Volume per atom, formation energy and minimum optical phonon frequency of crystals with the Heusler structure that contain tin

The table lists the volume per atom, formation energy and minimum optical phonon frequency of 10 crystals with the Heusler structure that contain tin, all calculated with LDA in VASP.

```
crystal  volume per atom (Å³)  formation energy (eV/atom)  min. optical phonon at Γ (cm⁻¹)
LiPdSn2                 18.08                       -0.42                            79.73
CuAu2Sn                 16.87                        0.01                            82.05
Li2AgSn                 15.67                       -0.36                            88.41
CuPd2Sn                 14.75                       -0.41                           129.71
Ni2AuSn                 13.88                       -0.17                           139.59
Ni2AgSn                 13.71                       -0.11                           153.16
Ni2PdSn                 13.22                       -0.28                           162.01
TiCo2Sn                 13.10                       -0.45                           174.60
Ni2CuSn                 12.46                       -0.19                           164.79
Co2CuSn                 12.19                       -0.01                           196.84
```

On the whole, the minimum optical phonon frequency is lower where the volume per atom is larger. The tendency fails for TiCo2Sn relative to Ni2CuSn: the volume per atom is larger for TiCo2Sn (13.10 Å³, as against 12.46 Å³), whereas the minimum optical phonon frequency is higher (174.60 cm⁻¹, as against 164.79 cm⁻¹).

The volume per atom ranges from 12.19 Å³ for Co2CuSn to 18.08 Å³ for LiPdSn2. Down the group the volume per atom rises at each step: Ni2CuSn 12.46 Å³, Ni2AgSn 13.71 Å³, Ni2AuSn 13.88 Å³.